Listed here are the shear modulus, formation energy and Debye temperature of 14 crystals of three elements. Each value was computed with MACE-MPA-0 in MACE.

```
crystal   structure  shear modulus (GPa)  formation energy (eV/atom)  elastic Debye temperature (K)
AgAuBi2        Immm                   11                      0.0522                         113.30
ZnHg3Se4         Cm                   14                     −0.3217                         152.63
AlGaBi2      Pmc2_1                   17                      0.0382                         168.99
Al3Sb2As       Cmcm                   20                     −0.0482                         237.47
ZnCd3O4       P-43m                   21                     −1.2331                         248.85
CaPbSe2        R-3m                   26                     −1.2833                         227.23
PrMg2Cd     Heusler                   28                     −0.1820                         262.53
Mg3CdO4       P-43m                   36                     −2.3241                         430.37
NiCu2Ag        P4mm                   45                      0.1135                         313.99
NiSiN2         P3m1                   53                     −0.3181                         518.04
V6NiCu         Pm-3                   56                     −0.0223                         406.27
GaWP             C2                   69                     −0.0568                         343.16
ScInO3          R32                   70                     −2.6827                         506.71
TiCrCo4       F-43m                   76                     −0.0543                         458.04
```

- The Debye temperature ranges from 113.30 K for AgAuBi2 to 518.04 K for NiSiN2.
- The Debye temperature and the shear modulus tend to go together. A higher Debye temperature usually comes with a higher shear modulus.
- Not every pair fits. For Mg3CdO4 the Debye temperature is 430.37 K, for GaWP it is 343.16 K, so Mg3CdO4 has the higher Debye temperature. Its shear modulus, 36 GPa, is still lower than that of GaWP, 69 GPa.
- Averaged over the 3 crystals that contain nickel, the Debye temperature is 412.77 K. For the others it is 286.30 K.